### Density and minimum direct gap, calculated for crystals that contain lithium

Listed below are density and minimum direct gap of 9 crystals that contain lithium. All values were calculated with PBEsol using VASP.

| crystal | structure | density (g/cm³) | minimum direct gap (eV) |
|---|---|---|---|
| NaLiSb2F12 | R-3m | 3.12 | 4.90 |
| LiAgF2 | P6_3/mmc | 5.90 | 2.00 |
| LiGaO2 | R3m | 4.16 | 0.83 |
| Li5PO | F-43m | 1.35 | 0.75 |
| Li2CdSnSe4 | I-42m | 4.55 | 1.17 |
| K3LiO2 | Pn-3m | 2.28 | 1.61 |
| Li3OF | Pm-3m | 1.91 | 5.47 |
| LiAgF2 | I-42d | 5.11 | 1.21 |
| Li3TaNb2O9 | Cmmm | 4.85 | 2.05 |

In these data, density does not follow minimum direct gap in any clear way. Li3OF has the largest minimum direct gap in the table, 5.47 eV. The smallest belongs to Li5PO, with 0.75 eV.